## Crystals of space group Cm: band gaps

For 7 crystals of space group Cm, the band gaps listed here were obtained from calculations with GLLB-SC, carried out in GPAW. The crystal structures had previously been relaxed with PBE, and these calculations were made on the relaxed structures. It should be understood that the mean atomic mass follows from the formula and is not a calculated result. Whether each of these crystals can actually be prepared is not established by such calculations. Some are known only as theoretical structures.

```
crystal      mean atomic mass (u)  band gap (eV)
AlGaIn2As4                     78           0.49
AlB4SbAs4                      49           1.11
Hg2Pb2Te3Se                   160           1.28
MgPb4Se2S3                    111           1.55
AlGa5P6                        47           2.65
CaZrO3                         36           5.83
SrZrO3                         45           6.80
```

Taken as a whole, the table shows a smaller band gap for crystals whose mean atomic mass is higher. Compare Hg2Pb2Te3Se and AlGaIn2As4: the mean atomic mass is higher for Hg2Pb2Te3Se (160 u against 78 u), whereas the band gap of Hg2Pb2Te3Se is larger (1.28 eV against 0.49 eV). This does not follow the tendency. At the upper end of the range in band gap stands SrZrO3, with 6.80 eV. At the lower end stands AlGaIn2As4, with 0.49 eV. Taking separately the 3 crystals that contain aluminium, one obtains a mean band gap of 1.42 eV. The remaining crystals give 3.87 eV.